The table lists the outward shift of the neighbours, defect formation energy and maximum shift of a host atom of 7 point defects in crystals that contain copper, calculated with PET-OMat-S in UPET 0.3.1.

```
crystal	crystal structure	defect	mean outward shift of neighbours (Å)	defect formation energy (eV)	max. shift of a host atom (Å)
VCu3S4	I-42m	Cu-on-V antisite, cell of 32 atoms	0.043	2.728	0.09
Mg3Cu8Pd	P-4m2	Mg vacancy (next to 12 Cu, 2 Mg and 2 Pd), cell of 23 atoms	-0.018	1.925	0.18
LiIn2CuSe4	I-4	Cu-on-In antisite (site 2 of 2), cell of 32 atoms	-0.186	1.747	0.19
Al4CuRu	I422	Cu-on-Ru antisite, cell of 24 atoms	-0.002	1.355	0.07
Al2Ni3Cu3	P-4m2	Cu-on-Ni antisite (site 1 of 3), cell of 32 atoms	0.013	0.450	0.04
NiCuAgSn	P2_1/m	Cu vacancy, cell of 31 atoms	-0.040	0.031	0.18
Al6CuPt2	P-3m1	Pt-on-Al antisite (next to 6 Al, 3 Cu and 1 Pt), cell of 36 atoms	-0.025	-0.092	0.16
```

The largest outward shift of the neighbours belongs to the Cu-on-V antisite in VCu3S4 (0.043 Å), the smallest to the Cu-on-In antisite in LiIn2CuSe4 (-0.186 Å). Crystals with a larger maximum shift of a host atom tend to have a smaller outward shift of the neighbours. The Cu-on-V antisite in VCu3S4 departs from this trend: its maximum shift of a host atom of 0.09 Å exceeds the 0.07 Å of the Cu-on-Ru antisite in Al4CuRu, yet its outward shift of the neighbours of 0.043 Å is larger than the -0.002 Å of the Cu-on-Ru antisite in Al4CuRu. Defect energies are referenced to the pure elements as reservoirs for exchanged atoms, and all defects are neutral.